Results for films with (11-20) faces: surface energy, work function and mean nearest-neighbour distance

For 12 films with (11-20) faces, the surface energy, work function and mean nearest-neighbour distance were calculated with VASP at the r2SCAN level. The results are given in the table.

```
crystal          crystal structure    film  surface energy (J/m²)  work function (eV)  mean nearest-neighbour distance (Å)
Sn3TeSe2(11-20)              P-3m1   6.5 Å                  0.470               4.195                               2.8878
TiAl2Co(11-20)                 R3m   7.1 Å                  1.427               3.837                               2.4165
WN(11-20)                  WC type  10.0 Å                  1.854               4.478                               2.1476
Al3CuPt(11-20)                P3m1   8.4 Å                  1.344               4.740                               2.4798
Nb2C(11-20)              CdI2 type   4.7 Å                  3.124               3.325                               2.0947
ZrTi2(11-20)                 P-6m2   9.4 Å                  2.005               4.276                               2.7765
NbSiC2(11-20)                  R3m   4.8 Å                  1.887               4.224                               1.8868
NbAlN2(11-20)                 R-3m   7.2 Å                  2.949               3.381                               1.9999
InAgSn(11-20)                 P3m1   8.7 Å                  0.431               4.228                               2.8339
ZrTiN2(11-20)                P-6m2   9.1 Å                  2.546               3.637                               2.0883
NiTeSe(11-20)                 P3m1   9.3 Å                  0.628               4.884                               2.3707
CuAg(11-20)                   R-3m   6.9 Å                  1.178               4.166                               2.5897
```

Where the surface energy is higher, the mean nearest-neighbour distance is mostly smaller. Not every pair fits. For ZrTi2(11-20) the surface energy is 2.005 J/m² and the mean nearest-neighbour distance is 2.7765 Å. For NiTeSe(11-20) they are 0.628 J/m² and 2.3707 Å. The mean nearest-neighbour distance of ZrTi2(11-20) is larger, although its surface energy is higher. An exception is likewise recorded for Nb2C(11-20) relative to NbSiC2(11-20). The higher surface energy belongs to Nb2C(11-20), at 3.124 J/m² against 1.887 J/m², yet a mean nearest-neighbour distance of 2.0947 Å is obtained for Nb2C(11-20), which is larger than the 1.8868 Å of NbSiC2(11-20). The mean nearest-neighbour distance ranges from 1.8868 Å for NbSiC2(11-20) to 2.8878 Å for Sn3TeSe2(11-20).